### Formation energy, minimum direct gap and effective electron mass for crystals that contain phosphorus

Listed are 11 crystals that contain phosphorus with their formation energy, minimum direct gap and effective electron mass, all computed at the PBEsol level in VASP.

| crystal | structure | formation energy (eV/atom) | minimum direct gap (eV) | electron mass (mₑ) |
|---|---|---|---|---|
| ZnSiP2 | P-4m2 | -0.269 | 0.722 | 0.361 |
| Ag3SnP7 | P2_1/m | -0.080 | 0.566 | 0.309 |
| In2PO5 | P-1 | -1.955 | 2.488 | 0.606 |
| Ga3In2P5 | C2 | -0.314 | 1.222 | 0.085 |
| Ga4InP5 | I-4m2 | -0.350 | 1.315 | 0.163 |
| RbPF6 | R-3 | -2.848 | 7.243 | 0.596 |
| AlGa7P8 | P-4m2 | -0.423 | 1.431 | 0.321 |
| Ga5As2P3 | I-4m2 | -0.359 | 1.170 | 0.093 |
| AlGa2In3P6 | Pm | -0.316 | 1.106 | 0.100 |
| In4CdP4S | R3m | -0.279 | 0.460 | 0.051 |
| NaP2HO6 | R32 | -1.400 | 1.960 | 0.295 |

A higher formation energy tends to go with a smaller minimum direct gap. Against this, ZnSiP2 has a higher formation energy than In4CdP4S (-0.269 eV/atom against -0.279 eV/atom) but a larger minimum direct gap (0.722 eV against 0.460 eV).